## Lattice parameter a, band gap and lattice parameter b, computed for crystals of space group P2/m that contain chlorine

This table covers 7 crystals of space group P2/m that contain chlorine. Their lattice parameter a, band gap and lattice parameter b were calculated with rev-vdW-DF2 using VASP 6.6.1.

| crystal | a (Å) | band gap (eV) | b (Å) |
|---|---|---|---|
| MnCdCl4 | 6.2001 | 1.8 | 3.75 |
| MoSnCl4 | 5.7527 | 0.0 | 3.28 |
| CdPbCl4 | 5.7433 | 3.2 | 4.03 |
| SnPbCl4 | 5.6771 | 2.2 | 4.29 |
| VMoCl4 | 5.5505 | 0.0 | 3.29 |
| ZrMoCl4 | 5.5108 | 0.0 | 3.28 |
| TiMoCl4 | 5.4887 | 0.0 | 3.21 |

- Between TiMoCl4, at 3.21 Å, and SnPbCl4, at 4.29 Å, lie all other lattice parameters b of the table.
- In most cases, a crystal whose lattice parameter b is larger also has a larger band gap.
- SnPbCl4 runs against this tendency: its lattice parameter b of 4.29 Å is larger than that of CdPbCl4 (4.03 Å), yet its band gap, 2.2 eV, is smaller than the 3.2 eV of CdPbCl4.
- Among the 4 crystals that contain molybdenum, the lattice parameter b averages 3.26 Å. The remaining crystals average 4.02 Å.